### Computed density and volume per atom of crystals that contain ruthenium

We run SCAN calculations in VASP on 18 crystals that contain ruthenium and collect their density and volume per atom in the table below. We work out the mean atomic mass from the formula, so it isn't a result of the calculations.

\begin{tabular}{lrrr}
\hline
crystal & density (g/cm³) & mean atomic mass (u) & volume per atom (Å³) \\
\hline
CoNi2RuSi8 (Cmmm) & 5.279 & 41.8 & 13.16 \\
FeRuSi4 (P4/mmm) & 5.664 & 44.9 & 13.16 \\
Sr2TiRuO6 (I4/m) & 5.822 & 42.0 & 11.98 \\
RuSi2 (fluorite) & 5.889 & 52.4 & 14.78 \\
RuSi2 (P4/mmm) & 6.172 & 52.4 & 14.10 \\
RuO2 (rutile) & 7.104 & 44.4 & 10.37 \\
RuSe2 (Pa-3) & 8.169 & 86.3 & 17.55 \\
RuWO4 (P-42\_1m) & 8.946 & 58.2 & 10.79 \\
Ni2PdRuGe4 (Pm) & 9.012 & 76.9 & 14.17 \\
V2RuMo (Heusler) & 9.064 & 74.7 & 13.69 \\
HfTaRu4Si4 (P4/mmm) & 9.832 & 87.6 & 14.80 \\
ZrRu2 (P6\_3/mmc) & 10.027 & 97.8 & 16.20 \\
NiCuRu (Imm2) & 10.579 & 74.4 & 11.68 \\
FeRu (WC type) & 11.268 & 78.5 & 11.56 \\
Rh3Ru (Cu3Au type) & 12.704 & 102.5 & 13.39 \\
NiPtRu2 (P-6m2) & 14.588 & 114.0 & 12.97 \\
IrRu (P-3m1) & 18.053 & 146.6 & 13.49 \\
IrRu (R-3m) & 18.216 & 146.6 & 13.37 \\
\hline
\end{tabular}

The table shows a clear tendency. Crystals whose density is higher mostly have a mean atomic mass that is higher too. One exception shows up with NiCuRu and RuSe2: NiCuRu has the higher density (10.579 g/cm³ against 8.169 g/cm³), and still its mean atomic mass is lower, 74.4 u against 86.3 u. RuSe2 loses on density to NiCuRu despite its heavier atoms, because they are spread out more (17.55 Å³ per atom against 11.68 Å³). Density is mean atomic mass divided by volume per atom, and here the volume wins. Averaging the density over the 5 crystals that contain silicon gives 6.567 g/cm³. Over the remaining crystals it gives 11.042 g/cm³. Of all these crystals, CoNi2RuSi8 shows the lowest density at 5.279 g/cm³, while IrRu (R-3m) reaches 18.216 g/cm³, the highest density here.